Formation energy and maximum atomic spin moment computed for crystals of four elements

VASP 6.6.1 was used to calculate formation energy and maximum atomic spin moment at the PBE+U level for 12 crystals of four elements, and the table reports the values obtained. Unlike the other quantities, the mean atomic mass requires no calculation of the crystal. It is fixed by the formula.

\begin{tabular}{lrrrr}
\hline
crystal & structure & formation energy (eV/atom) & max. spin moment of an atom (μB) & mean atomic mass (u) \\
\hline
RbGdZnF6 & P2\_1/m & -3.51 & 6.84 & 46.90 \\
LiFeSb2O7 & C2 & -1.82 & 4.30 & 38.03 \\
Rb2ZrFe3F12 & C2/m & -3.13 & 3.78 & 36.54 \\
LiLuMn3O8 & P3m1 & -2.35 & 3.12 & 36.52 \\
BaCrNO5 & Cm & -1.90 & 2.97 & 35.42 \\
CrBiO2F2 & C2/c & -2.40 & 2.90 & 55.16 \\
SrCrSiO5 & C2/c & -2.88 & 2.27 & 30.96 \\
SrGa2Ni2O7 & C2/c & -1.84 & 2.06 & 38.04 \\
BaV2P4O14 & P-1 & -2.87 & 1.89 & 27.96 \\
Sr2VGaO5 & Ima2 & -2.82 & 1.85 & 41.77 \\
Na3LiNi4F12 & Pm & -2.63 & 1.83 & 26.93 \\
La5NiSb3O16 & P-1 & -2.92 & 1.79 & 54.98 \\
\hline
\end{tabular}

Of all entries, LiFeSb2O7 has the highest formation energy, -1.82 eV/atom, and RbGdZnF6 the lowest, -3.51 eV/atom. The values of formation energy and mean atomic mass in the table are not related in a clear way. The formation energy is almost equal for BaV2P4O14 (-2.87 eV/atom) and Sr2VGaO5 (-2.82 eV/atom). The mean atomic mass, however, differs clearly: 27.96 u against 41.77 u.